The minimum direct gap and ionisation energy of films with (001) faces

This table gathers minimum direct gap and ionisation energy for 6 films with (001) faces. All of them came from PBE calculations run in CP2K 2026.2.

| crystal | crystal structure | film | minimum direct gap (eV) | ionisation energy (eV) |
|---|---|---|---|---|
| Hg(001) | bcc | 7.6 Å | 1.739 | 5.3 |
| Pb3Se2S(001) | Immm | 13.0 Å | 0.965 | 4.7 |
| YNbO4(001) | P2/c | 10.6 Å | 3.577 | 7.3 |
| Si(001) | diamond | 15.0 Å, H-capped | 1.159 | 4.9 |
| Si3Ge(001) | C2/m | 6.7 Å, H-capped | 1.844 | 5.0 |
| BiVO4(001) | I4_1/a | 11.8 Å | 2.222 | 7.3 |

Where the ionisation energy was higher, the minimum direct gap was usually larger too. One exception was Hg(001) compared with Si3Ge(001). Its ionisation energy was higher, at 5.3 eV versus 5.0 eV, but its minimum direct gap, at 1.739 eV, was smaller than the 1.844 eV of Si3Ge(001). Among these crystals, YNbO4(001) had the largest minimum direct gap, at 3.577 eV, and Pb3Se2S(001) the smallest, at 0.965 eV.